The lattice parameter a, elastic constant C11 and Young's modulus of crystals with the rock-salt structure, calculated

This table holds lattice parameter a, elastic constant C11 and Young's modulus of 12 crystals with the rock-salt structure, all worked out by calculation in the chgnet package with CHGNet 0.3.0.

```
crystal  a (Å)  C11 (GPa)  Young's modulus (GPa)
LaSb      6.53      51.51                   13.8
YBi       6.35      67.80                   35.2
PbSe      6.22      41.32                   12.1
YSb       6.22      82.11                   30.7
YP        5.68     148.15                   66.8
GeSe      5.67     118.67                   39.6
HgS       5.58      66.24                   15.8
MgSe      5.50     126.59                   31.3
HgO       4.94     141.98                   19.0
InN       4.73     133.43                   92.7
MoC       4.38     369.73                   40.5
ZnO       4.33     185.54                  114.0
```

The Young's modulus ranges from 12.1 GPa for PbSe to 114.0 GPa for ZnO. On the whole, the Young's modulus is higher where the elastic constant C11 is higher. HgO and YBi are an exception. The elastic constant C11 of HgO, 141.98 GPa, exceeds that of YBi, 67.80 GPa, yet the Young's modulus of HgO is lower: 19.0 GPa against 35.2 GPa.